Volume per atom and elastic constant C12 computed for a set of crystals that contain lead

This table gives computed volume per atom and elastic constant C12 for 10 crystals that contain lead. The calculations used SevenNet-l3i5 as implemented in SevenNet 0.13.0.

| crystal | structure | volume per atom (Å³) | C12 (GPa) |
|---|---|---|---|
| Li4Cd2SnPb | R-3m | 19.6 | 25 |
| PbSe | rock salt | 30.1 | 18 |
| CdPbF4 | P4/mmm | 15.8 | 65 |
| HfTiPb2O6 | P4/mmm | 13.4 | 127 |
| Sr2SnPbO6 | P4/mmm | 14.9 | 62 |
| La2HfPbO6 | R-3 | 16.7 | 100 |
| ZnPbSb4O12 | P-31m | 13.7 | 117 |
| Th3Pb2 | P4/mbm | 32.1 | 61 |
| Ba2RuPbO6 | P4/mmm | 15.1 | 63 |
| Pb3TeSeS | P3m1 | 30.7 | 27 |

We observe an inverse trend between the volume per atom and the elastic constant C12. Exceptions may occur. Compare La2HfPbO6 with Sr2SnPbO6. The volume per atom is larger for La2HfPbO6 (16.7 Å³ against 14.9 Å³). The elastic constant C12 is higher for La2HfPbO6 (100 GPa against 62 GPa). The comparison of Th3Pb2 with Li4Cd2SnPb gives another counterexample. For Th3Pb2, the volume per atom is 32.1 Å³, and for Li4Cd2SnPb, it is 19.6 Å³. Despite the larger volume per atom, Th3Pb2 has an elastic constant C12 of 61 GPa, which is higher than the 25 GPa of Li4Cd2SnPb.